Here are calculated values for 18 crystals that contain tin, covering maximum zone-centre phonon frequency without LO shift, minimum optical phonon frequency, Young's modulus and mean nearest-neighbour distance, obtained with MACE-MPA-0 using MACE.

```
crystal	structure	max. phonon at Γ, no LO shift (cm⁻¹)	min. optical phonon at Γ (cm⁻¹)	Young's modulus (GPa)	mean nearest-neighbour distance (Å)
Ge3Sn2Te4Se	R3m	171.69	29.21	33	2.90
NiAuPdSn	P3m1	217.40	74.54	44	2.55
GeSn2N4	P2_1/m	747.06	59.67	96	1.93
Ni6SiGeSn	P-6	365.66	58.89	99	2.33
LiMgPdSn	F-43m	321.17	120.90	86	2.82
CoAg2Sn	F-43m	160.32	107.24	45	2.80
Si5Sn	P3m1	417.96	73.59	93	2.41
Si2GeSn	P-4m2	320.03	89.38	79	2.48
HfSiSn2O8	C2/m	773.41	100.69	262	1.92
Cd2Sn3O8	C2/m	608.79	88.00	95	2.11
ZnSnBi2O6	R3	565.57	79.16	45	2.11
Mg4SiSnO8	P2/m	772.48	118.69	222	1.96
Si2GeSn2	R3m	358.07	28.76	53	2.53
Ag3Pd3Sn2	P-6m2	154.99	32.38	74	2.89
AlNi6Sn2	P-62m	347.18	71.79	124	2.46
Ta3Nb3Sn2	Pmm2	157.91	61.62	171	2.73
Ba2Sn3PbO9	P4/mmm	668.25	-94.04	202	2.25
MgSn2PbO6	R3	603.84	90.14	122	2.13
```

The maximum zone-centre phonon frequency without LO shift spans from 154.99 cm⁻¹ for Ag3Pd3Sn2 up to 773.41 cm⁻¹ for HfSiSn2O8. Crystals with a larger mean nearest-neighbour distance tend to have a lower maximum zone-centre phonon frequency without LO shift, though the trend is not strict. One pair that goes against the trend is Ba2Sn3PbO9 and ZnSnBi2O6. The mean nearest-neighbour distance is 2.25 Å for Ba2Sn3PbO9 and 2.11 Å for ZnSnBi2O6, while the maximum zone-centre phonon frequency without LO shift is 668.25 cm⁻¹ and 565.57 cm⁻¹, so the maximum zone-centre phonon frequency without LO shift of Ba2Sn3PbO9 is higher despite its larger mean nearest-neighbour distance. Ge3Sn2Te4Se and Ta3Nb3Sn2 also go against the trend: Ge3Sn2Te4Se has the larger mean nearest-neighbour distance (2.90 Å against 2.73 Å), yet its maximum zone-centre phonon frequency without LO shift is higher, at 171.69 cm⁻¹ compared with 157.91 cm⁻¹ for Ta3Nb3Sn2. Averaged over the 6 entries that contain oxygen, the maximum zone-centre phonon frequency without LO shift is 665.39 cm⁻¹, while the remaining crystals average 311.62 cm⁻¹.

Where the phonon frequencies in this table come out negative, they stand for imaginary modes. That tells you the structure is not stable in this form. These results do not show whether each crystal can be made in practice, and some of them exist only on paper.